Using Quantum ESPRESSO, the surface energy, density of states near the Fermi level and work function were calculated at the PBE level for 6 films with (110) faces that contain mercury, and the values are summarised in the following table.

```
crystal,crystal structure,film,surface energy (J/m²),DOS within 0.2 eV of the Fermi level (states/eV per atom),work function (eV)
LaHg(110),CsCl type,8.3 Å,0.7,1.24,3.18
LaMgHg2(110),Heusler,5.3 Å,0.7,0.75,3.56
LiMgHgPd(110),F-43m,6.9 Å,0.8,0.50,3.92
Ni2HgSi(110),P4/mmm,16.1 Å,0.9,0.47,4.65
SrHg(110),CsCl type,5.7 Å,0.5,0.77,2.74
Li3Hg(110),Fm-3m,4.6 Å,0.6,0.55,3.08
```

Ni2HgSi(110) shows the largest work function (4.65 eV) and SrHg(110) the smallest (2.74 eV). The surface energy and the work function broadly increase together across the table.